### Crystals that contain selenium, calculated band gaps

For 12 crystals that contain selenium, band gaps were calculated with PBE0@PBE using GPAW and are tabulated below. Geometries come from a prior relaxation with PBE. Unlike the other columns, the mean atomic mass is taken from the formula.

| crystal | mean atomic mass (u) | band gap (eV) |
|---|---|---|
| Pb6Te3Se2S (C2/m) | 151.33 | 1.55 |
| Cd3TeSeS (Imm2) | 95.98 | 1.81 |
| MgCd3Te2Se2 (P3m1) | 96.83 | 1.82 |
| Cd6Te5Se (P31m) | 115.95 | 1.93 |
| LaAgTeSe (P2_1/c) | 113.34 | 2.04 |
| InSe (Pnnm) | 96.90 | 2.08 |
| Cd3Se2S (Cmc2_1) | 87.87 | 2.13 |
| BaLi2SnSe4 (P-42c) | 73.23 | 2.19 |
| CdPbSeS (R3m) | 107.66 | 2.63 |
| Zn4SeS3 (P3m1) | 54.58 | 3.21 |
| CsAlTeSe (Fmmm) | 91.62 | 3.61 |
| NaLiSe (half-Heusler) | 36.30 | 4.04 |

Where the mean atomic mass is higher, the band gap is mostly smaller. LaAgTeSe is an exception: its mean atomic mass is higher than that of Cd3TeSeS (113.34 u against 95.98 u), yet its band gap is larger (2.04 eV against 1.81 eV). The band gap ranges from 1.55 eV for Pb6Te3Se2S to 4.04 eV for NaLiSe.